For 15 crystals that contain manganese, density of states near the Fermi level and net spin moment per atom were calculated with r2SCAN, using VASP 6.6.1. Before these calculations, each structure was relaxed with PBEsol.

| crystal | structure | DOS within 0.2 eV of the Fermi level (states/eV per atom) | net moment per atom (μB) |
|---|---|---|---|
| La2MnFeO6 | R-3 | 0.200 | 0.100 |
| BaY2MnO5 | Immm | 0.162 | 0.525 |
| YScMn2O6 | P-3m1 | 0.055 | 0.800 |
| Mn2GaNi4Pb | R-3m | 0.481 | 1.106 |
| MnNi5 | Cmmm | 0.630 | 1.137 |
| Mn3Zn4W | P4/mmm | 0.528 | 1.315 |
| MnNiSb | half-Heusler | 0.256 | 1.341 |
| Mn2CoAuGe2 | P-6m2 | 0.527 | 1.411 |
| MnGa | P2_13 | 0.513 | 1.483 |
| BaMn2Sb2 | I4/mmm | 0.692 | 1.650 |
| MnInFeCo | F-43m | 1.025 | 1.734 |
| Mn3NiN | P4/mmm | 0.759 | 1.936 |
| Mn2FeNi | P4/mmm | 0.496 | 1.992 |
| Mn4N | Pm-3m | 0.807 | 2.160 |
| MnFeCo2 | P4mm | 0.735 | 2.272 |

- A higher density of states near the Fermi level is mostly found in crystals whose net spin moment per atom is larger.
- The trend fails for Mn2FeNi against MnNi5. Net spin moment per atom: 1.992 μB and 1.137 μB. Density of states near the Fermi level: 0.496 states/eV per atom and 0.630 states/eV per atom. So Mn2FeNi has the larger net spin moment per atom, yet its density of states near the Fermi level is lower.
- 3 crystals here contain oxygen. Their density of states near the Fermi level averages 0.139 states/eV per atom, against 0.621 states/eV per atom for the others.